# Computed volume per atom, density and lattice parameter c of crystals of space group R32 that contain gold

Here 7 crystals of space group R32 that contain gold are listed with volume per atom, density and lattice parameter c. These values were calculated in the unnamed plane-wave code with PBEsol. The mean atomic mass is taken from the formula, not from the calculations.

```
crystal	mean atomic mass (u)	volume per atom (Å³)	density (g/cm³)	c (Å)
Au5Sn	183.9	17.875	17.086	14.3979
In5Au6Bi	163.7	22.423	12.126	16.5753
InAu6Bi5	195.1	24.562	13.192	16.5744
AgAu5	182.1	16.962	17.829	14.3634
YAuO3	66.8	13.727	8.077	16.0383
Au5Pd	181.9	16.577	18.219	14.3031
InAu5	183.3	17.580	17.312	14.4915
```

At 16.5753 Å, In5Au6Bi has the largest lattice parameter c in the table. At the other end stands Au5Pd, with 14.3031 Å. The lattice parameter c and the density tend to move in opposite directions in this table. Compare In5Au6Bi with YAuO3. The lattice parameter c of In5Au6Bi is larger: 16.5753 Å against 16.0383 Å. The density of In5Au6Bi is higher: 12.126 g/cm³ against 8.077 g/cm³. Averaged over the 3 crystals that contain indium, the lattice parameter c is 15.8804 Å. Averaged over the others, it is 14.7757 Å.